This table holds maximum atomic spin moments for 10 crystals of three elements. The values come from LDA (VWN) calculations run in FLEUR MaX-R8.1. These calculations start from structures that had already been relaxed with PBE+D3(BJ). The mean atomic mass is not a result of the calculations. It follows directly from the formula.

| crystal | max. spin moment of an atom (μB) | mean atomic mass (u) |
|---|---|---|
| MnBi2Te4 (R-3m) | 4.2 | 140.47 |
| NdIO (P4/nmm) | 3.0 | 95.71 |
| NbReS4 (P-6m2) | 0.0 | 67.89 |
| ZrReS4 (P-6m2) | 0.0 | 67.61 |
| VPtS4 (P2/m) | 1.0 | 62.38 |
| VWS4 (P-6m2) | 0.0 | 60.50 |
| HfVS4 (P-3m1) | 1.0 | 59.61 |
| Zr3VS8 (P2/m) | 0.9 | 48.42 |
| NbVS4 (P-6m2) | 0.6 | 45.35 |
| ZrVS4 (P-3m1) | 1.0 | 45.07 |

The mean atomic masses do not follow the maximum atomic spin moments in any recognisable pattern.